For 10 crystals that contain titanium, I ran MACE-MPA-0 calculations in MACE 0.3.16 and collected the density and mean nearest-neighbour distance in the table below. The mean atomic mass is given by the composition, so it does not come out of the calculations.

| crystal | structure | mean atomic mass (u) | density (g/cm³) | mean nearest-neighbour distance (Å) |
|---|---|---|---|---|
| Hf3Ti | P4/mmm | 145.83 | 11.553 | 3.0380 |
| Ti2In3Au3 | Amm2 | 128.89 | 11.352 | 2.8755 |
| TiCuSb | P6_3/mmc | 77.72 | 7.706 | 2.6876 |
| HfTiTaSi6 | P2 | 63.98 | 7.147 | 2.5705 |
| ZrHf2TiO8 | Amm2 | 52.01 | 7.720 | 2.0005 |
| Zr5TiN6 | C2/m | 49.00 | 6.858 | 2.2454 |
| TiTaNbAl9 | Fmm2 | 47.05 | 5.070 | 2.6669 |
| Zr4TiSn3O16 | Pmm2 | 42.70 | 5.554 | 2.0784 |
| TiNbN2 | Fd-3m | 42.20 | 6.877 | 2.1435 |
| CdTiO3 | Pna2_1 | 41.65 | 6.022 | 1.9660 |

- There is a tendency for the mean atomic mass to be higher where the mean nearest-neighbour distance is larger.
- TiTaNbAl9 has a larger mean nearest-neighbour distance than ZrHf2TiO8 (2.6669 Å vs. 2.0005 Å), yet the mean atomic mass of TiTaNbAl9 is lower: 47.05 u vs. 52.01 u.
- CdTiO3 sits at the low end with a mean nearest-neighbour distance of 1.9660 Å, and Hf3Ti at the high end with 3.0380 Å.